## Formation energy and band gap for a set of crystals of space group P4mm

The table lists the formation energy and band gap of 10 crystals of space group P4mm, calculated with PBE+D3(BJ) in GPAW. Mean atomic masses were computed from the formula of each crystal and are not results of the calculations.

| crystal | formation energy (eV/atom) | mean atomic mass (u) | band gap (eV) |
|---|---|---|---|
| In4Cu3Sn | 0.103 | 96 | 0.00 |
| Cu4Te3Se | -0.026 | 89 | 0.00 |
| CuSbSe2 | -0.018 | 86 | 0.00 |
| Ba2SnPbF8 | -3.111 | 63 | 3.44 |
| Zn2CdSn3O6 | -1.087 | 58 | 0.26 |
| Ba2GaAuF8 | -2.633 | 58 | 0.00 |
| Sr2SnPbF8 | -3.082 | 54 | 3.42 |
| Mg2CdSn3O6 | -1.507 | 51 | 0.64 |
| Ca2SnPbF8 | -3.002 | 47 | 3.34 |
| Li2Be2TeC | -0.092 | 29 | 0.00 |

With some exceptions, the crystals with a higher formation energy are those with a smaller band gap. Although the formation energy of Zn2CdSn3O6 (-1.087 eV/atom) is higher than that of Ba2GaAuF8 (-2.633 eV/atom), the band gap of Zn2CdSn3O6 (0.26 eV) is larger than that of Ba2GaAuF8 (0.00 eV). For Ca2SnPbF8 3.34 eV, Sr2SnPbF8 3.42 eV, Ba2SnPbF8 3.44 eV, the band gap grows with each step down the group of the exchanged element.